# Elastic constant C44 and lattice parameter a for crystals with the rock-salt structure

Below are the elastic constant C44 and lattice parameter a of 9 crystals with the rock-salt structure. These were computed, not measured. We used RPBE as run in VASP.

| crystal | C44 (GPa) | a (Å) |
|---|---|---|
| ScN | 160.36 | 4.55 |
| YS | 21.94 | 5.57 |
| GeTe | 25.89 | 6.07 |
| ScBi | 19.53 | 6.10 |
| ScSb | 23.14 | 5.95 |
| ZrN | 114.00 | 4.62 |
| SnTe | 16.18 | 6.48 |
| PbS | 20.45 | 6.06 |
| PbTe | 13.90 | 6.64 |

Lattice parameter a and elastic constant C44 tended to move in opposite directions. A larger lattice parameter a usually came with a lower elastic constant C44. GeTe went against this. Its lattice parameter a was larger than that of YS (6.07 Å against 5.57 Å). Yet its elastic constant C44 was higher: 25.89 GPa against 21.94 GPa. Down one group of the periodic table, the elastic constant C44 went down step by step: GeTe 25.89 GPa, SnTe 16.18 GPa, PbTe 13.90 GPa.